Values of minimum direct gap, ionisation energy and surface energy for a set of films with (110) faces that contain nitrogen

Below are the minimum direct gap, ionisation energy and surface energy of 12 films with (110) faces that contain nitrogen. None of these numbers comes from experiment. They were all calculated in Quantum ESPRESSO at the PBE level.

```
crystal         crystal structure    film  minimum direct gap (eV)  ionisation energy (eV)  surface energy (J/m²)
MgSiN2(110)                 I-42d   6.5 Å                     2.60                   5.221                  2.007
BeSiN2(110)                 I-42d   7.2 Å                     2.52                   6.040                  2.420
InN(110)              zinc blende  16.1 Å                     0.25                   5.131                  1.273
Sc4InN5(110)               I4/mmm   4.6 Å                     1.01                   3.727                  1.029
Al2InN3(110)               Cmc2_1   4.9 Å                     0.93                   4.965                  1.839
LaTaN2F2(110)              Cmc2_1   3.7 Å                     2.79                   5.477                  0.142
ScN(110)                rock salt   9.6 Å                     0.82                   3.413                  2.599
GaN(110)              zinc blende  11.2 Å                     1.45                   5.740                  1.701
Si2N2O(110)                Cmc2_1  14.2 Å                     3.86                   6.694                  1.795
BN(110)               zinc blende   9.0 Å                     2.71                   6.651                  2.771
AlN(110)                rock salt  12.9 Å                     1.15                   4.569                  3.143
ScAl2GaN4(110)               P4mm   4.3 Å                     1.07                   4.174                  0.958
```

Now compare ionisation energy and surface energy. In this table there is no clear relation between them. In this set, AlN(110) has the highest surface energy: 3.143 J/m². LaTaN2F2(110) lies at the other end, with 0.142 J/m².